For 21 germanium vacancies, the table gives the defect formation energy, maximum shift of a host atom and outward shift of the neighbours as calculated with LDA in CP2K 2026.2.

| crystal | crystal structure | defect | defect formation energy (eV) | max. shift of a host atom (Å) | mean outward shift of neighbours (Å) |
|---|---|---|---|---|---|
| SiGe5Sn2 | R3m | Ge vacancy (site 1 of 5), cell of 31 atoms | 0.15 | 1.980 | -0.541 |
| Si5Ge3SnC3 | Cm | Ge vacancy (site 2 of 3), cell of 23 atoms | 0.27 | 1.790 | -0.503 |
| SiGe7 | R3 | Ge vacancy (site 2 of 3), cell of 31 atoms | 1.36 | 0.920 | -0.394 |
| Si7Ge3 | C2 | Ge vacancy (site 2 of 2), cell of 39 atoms | 3.60 | 0.515 | -0.392 |
| Si3Ge4Sn | P3m1 | Ge vacancy (next to 1 Ge and 3 Sn), cell of 31 atoms | 1.05 | 0.373 | -0.356 |
| Si2Ge | C2/m | Ge vacancy, −3% biaxial strain in the (001) plane, cell of 35 atoms | 3.11 | 0.453 | -0.338 |
| SiGe5 | Imm2 | Ge vacancy (next to 2 Ge and 2 Si), cell of 29 atoms | 3.18 | 0.382 | -0.326 |
| SiGeSn | P3m1 | Ge vacancy (next to 4 Sn), cell of 23 atoms | 1.63 | 0.449 | -0.325 |
| SiGe | Imm2 | Ge vacancy (next to 2 Ge and 2 Si), cell of 31 atoms | 2.85 | 0.334 | -0.275 |
| Ge7Sn | Pmn2_1 | Ge vacancy (site 6 of 7), cell of 31 atoms | 2.15 | 0.473 | -0.266 |
| Si3Ge | P3m1 | Ge vacancy, cell of 35 atoms | 3.18 | 0.297 | -0.258 |
| Ge | P6_3/mmc | Ge vacancy, +1.2% biaxial strain in the (0001) plane, cell of 35 atoms | 2.54 | 0.456 | -0.219 |
| ZnGeP2 | I-42d | Ge vacancy, cell of 31 atoms | 4.12 | 0.213 | -0.211 |
| Si3Ge5 | P3m1 | Ge vacancy (site 5 of 5), cell of 31 atoms | 3.20 | 0.308 | -0.181 |
| Si5Ge3 | P3m1 | Ge vacancy (site 2 of 3), cell of 31 atoms | 3.40 | 0.411 | -0.177 |
| Si7Ge | R3m | Ge vacancy, cell of 31 atoms | 3.31 | 0.292 | -0.177 |
| GeSb2Te3S | R3m | Ge vacancy, cell of 27 atoms | 1.18 | 0.174 | -0.096 |
| GaGe3BiTe6 | R3m | Ge vacancy (site 2 of 3), cell of 32 atoms | 1.02 | 0.203 | -0.043 |
| Ge2Sb2Te5 | P-3m1 | Ge vacancy, cell of 35 atoms | 0.30 | 0.288 | -0.017 |
| ScGe2SbTe5 | P3m1 | Ge vacancy (site 2 of 2), cell of 35 atoms | 0.47 | 0.439 | 0.006 |
| Si3Ge3N8 | R-3m | Ge vacancy (4-fold site), cell of 27 atoms | 8.68 | 0.182 | 0.162 |

The maximum shift of a host atom and the outward shift of the neighbours run in opposite directions, with a larger maximum shift of a host atom generally going with a smaller outward shift of the neighbours. The Ge vacancy in ScGe2SbTe5 departs from this trend: its maximum shift of a host atom is larger than that of the Ge vacancy in ZnGeP2 (0.439 Å against 0.213 Å), yet its outward shift of the neighbours is larger (0.006 Å against -0.211 Å).

Another exception involves the Ge vacancy in Ge and the Ge vacancy in Si3Ge4Sn. The maximum shift of a host atom of the Ge vacancy in Ge is larger, at 0.456 Å compared with 0.373 Å, but its outward shift of the neighbours of -0.219 Å is larger than the -0.356 Å of the Ge vacancy in Si3Ge4Sn. Crystals that contain tellurium, 4 in number, reach a mean outward shift of the neighbours of -0.037 Å, while the others reach -0.281 Å. The outward shift of the neighbours ranges from -0.541 Å for the Ge vacancy in SiGe5Sn2 to 0.162 Å for the Ge vacancy in Si3Ge3N8.

We treat the defects as neutral and take the pure elements as the reservoirs for exchanged atoms.